In this section I turn to 16 crystals of space group P2_1. Their density, maximum zone-centre phonon frequency without LO shift and mean nearest-neighbour distance, as listed below, come from calculations with PET-OMat-S that I carried out in UPET.

```
crystal,density (g/cm³),"max. phonon at Γ, no LO shift (cm⁻¹)",mean nearest-neighbour distance (Å)
ZnTl2Br4,5.1,206.29,2.6975
FeWSn2,10.9,218.64,2.6764
Pd2Sb2PI,7.5,264.26,2.6067
CoIrGe2,11.6,282.29,2.3809
Pd2Sb2PBr,7.2,282.63,2.5664
Pd2Sb2PCl,6.9,294.83,2.5391
Mn2AlSb,6.9,334.56,2.5558
CoPtSi2,10.0,341.37,2.3754
Pd4Si3Ge,7.8,350.86,2.4611
Co2GeSeS2,6.3,360.40,2.2750
FePdSiGe,8.1,381.72,2.3706
Na5AlSe2S2,2.5,410.45,2.5623
Re2SiGe,13.5,427.14,2.4396
Al2GaPN2,3.7,648.21,2.0016
Ni2TeCS2,5.7,769.15,2.0211
WMoO6,5.5,956.55,1.8209
```

By and large, mean nearest-neighbour distance and maximum zone-centre phonon frequency without LO shift run against each other in this table. Consider Na5AlSe2S2 and CoIrGe2. The mean nearest-neighbour distance is 2.5623 Å for Na5AlSe2S2 and 2.3809 Å for CoIrGe2, so Na5AlSe2S2 has the larger mean nearest-neighbour distance. Its maximum zone-centre phonon frequency without LO shift, however, is higher: 410.45 cm⁻¹, as against 282.29 cm⁻¹. The maximum zone-centre phonon frequency without LO shift ranges from 206.29 cm⁻¹ for ZnTl2Br4 to 956.55 cm⁻¹ for WMoO6.